The table holds calculated lattice parameter b and minimum optical phonon frequency for 7 crystals of space group Fmm2 that contain boron. All runs used PET-OMat-S in UPET.

| crystal | b (Å) | min. optical phonon at Γ (cm⁻¹) |
|---|---|---|
| Fe3PdB2 | 7.3660 | −164 |
| FeCoPd2B2 | 7.3309 | −191 |
| MnCoNi2B2 | 7.2083 | 76 |
| Fe3PtB2 | 7.3159 | −120 |
| Sc2B2SbP3 | 7.1087 | 97 |
| FeCoPt2B2 | 7.3297 | −80 |
| FeCo3B2 | 7.1222 | 151 |

On the whole, a larger lattice parameter b mostly comes with a lower minimum optical phonon frequency here. Fe3PdB2 and FeCoPd2B2 do not fit the tendency. With 7.3660 Å against 7.3309 Å, Fe3PdB2 has the larger lattice parameter b, while its minimum optical phonon frequency of −164 cm⁻¹ is higher than the −191 cm⁻¹ of FeCoPd2B2.

A negative phonon frequency in the table denotes an imaginary one. It indicates that the structure, in this form, is not stable.